### Density of states near the Fermi level, maximum shift of a host atom and defect formation energy across point defects in crystals that contain titanium

The table below lists 10 point defects in crystals that contain titanium with their density of states near the Fermi level, maximum shift of a host atom and defect formation energy, all calculated with PBEsol in the unnamed code.

```
crystal,crystal structure,defect,DOS within 0.4 eV of the Fermi level (states/eV per atom),max. shift of a host atom (Å),defect formation energy (eV)
TiTaNb2C4,P4mm,"Ti vacancy, cell of 31 atoms",0.3,0.09,6.4
TiNbCN,P-6m2,"Nb vacancy (next to 5 C), cell of 35 atoms",0.4,0.07,4.9
TiFe4Si3,P4/mmm,"Si vacancy (site 3 of 3), cell of 31 atoms",0.6,0.07,3.0
TiC,R-3m,"C interstitial, +3% biaxial strain in the (111) plane, cell of 33 atoms",0.2,0.43,2.4
HfTi5N6,C2/m,"H interstitial, cell of 25 atoms",0.4,0.12,2.0
HfTiGa4,I-4m2,"Hf-on-Ga antisite (next to 6 Ga, 2 Hf and 4 Ti), cell of 24 atoms",0.5,0.07,1.1
Zr3HfTi2N6,Cm,"Ti-on-Zr antisite (site 1 of 3), cell of 36 atoms",0.4,0.05,0.1
ZrTiSi4,F222,"B interstitial, cell of 37 atoms",0.3,0.36,-0.1
Ti,hcp,"H interstitial, cell of 37 atoms",1.2,0.04,-0.6
Ti2NbWO8,Cm,"F interstitial, cell of 37 atoms",0.1,0.47,-1.6
```

If we compare the defect formation energy with the maximum shift of a host atom, no consistent pattern appears for these crystals. The mean defect formation energy is 4.6 eV among the 3 crystals that contain carbon and 0.6 eV among the rest. For the defect formation energy, the two extremes are the Ti vacancy in TiTaNb2C4, at 6.4 eV, and the F interstitial in Ti2NbWO8, at -1.6 eV. For these energies, the defects are neutral and the pure elements serve as the source and sink of atoms.